# Densities of crystals of space group P2/m

Calculations with AM05 in VASP give the densities of the 6 crystals of space group P2/m shown in the table. The mean atomic mass column is derived from the formula of each crystal, not calculated.

```json
[
  {"crystal": "ScAl2InN4", "mean atomic mass (u)": 33.7, "density (g/cm³)": 5.6},
  {"crystal": "Y2ScInN4", "mean atomic mass (u)": 49.2, "density (g/cm³)": 6.2},
  {"crystal": "MgSnPb4S6", "mean atomic mass (u)": 97.0, "density (g/cm³)": 6.7},
  {"crystal": "NiCu", "mean atomic mass (u)": 61.1, "density (g/cm³)": 9.4},
  {"crystal": "CuAgRu2", "mean atomic mass (u)": 93.4, "density (g/cm³)": 11.4},
  {"crystal": "NbW2Mo", "mean atomic mass (u)": 139.1, "density (g/cm³)": 14.6}
]
```

The density ranges from 5.6 g/cm³ for ScAl2InN4 to 14.6 g/cm³ for NbW2Mo. As a rule, though not without exception, a crystal with a higher mean atomic mass also has a higher density. An exception: MgSnPb4S6 has a higher mean atomic mass than NiCu (97.0 u and 61.1 u), but the density of MgSnPb4S6, 6.7 g/cm³, is lower than that of NiCu, 9.4 g/cm³. MgSnPb4S6 is less dense than NiCu even though its atoms are heavier. The reason is the volume per atom, 24.13 Å³ for MgSnPb4S6 and 10.77 Å³ for NiCu. Since density is mass over volume per atom, the larger volume decides the comparison. These results say nothing about whether each crystal can be made, and some of the crystals are known only from calculations.